Volume per atom, effective hole mass and density of crystals that contain indium

Here we compare 9 crystals that contain indium by their volume per atom, effective hole mass and density. All values come from calculations with vdW-DF-C09 in SIESTA.

| crystal | structure | volume per atom (Å³) | hole mass (mₑ) | density (g/cm³) |
|---|---|---|---|---|
| AlGaIn2O6 | P-6m2 | 11.511 | 1.7 | 6.09 |
| In2MoO6 | P-31m | 11.973 | 1.0 | 6.50 |
| Lu2GaInO6 | P-3m1 | 13.565 | 0.5 | 7.72 |
| GaInTe5 | I-4 | 32.150 | 0.3 | 6.07 |
| In2Te5 | I4/m | 33.598 | 0.3 | 6.13 |
| AlIn2AsP2 | I-4m2 | 24.911 | 0.2 | 4.37 |
| InBSbP | R3m | 22.118 | 0.2 | 5.22 |
| Ga7InAs3P5 | Cm | 22.314 | 0.1 | 4.57 |
| InP | zinc blende | 25.967 | 0.1 | 4.66 |

If we average over the 3 crystals that contain oxygen, we obtain an effective hole mass of 1.1 mₑ. The remaining crystals give 0.2 mₑ. In most cases, a crystal with a larger effective hole mass also shows a higher density. Compare AlGaIn2O6 with Lu2GaInO6: the effective hole mass is 1.7 mₑ for AlGaIn2O6 and 0.5 mₑ for Lu2GaInO6, while the density is 6.09 g/cm³ and 7.72 g/cm³. So the crystal with the larger effective hole mass here has the lower density.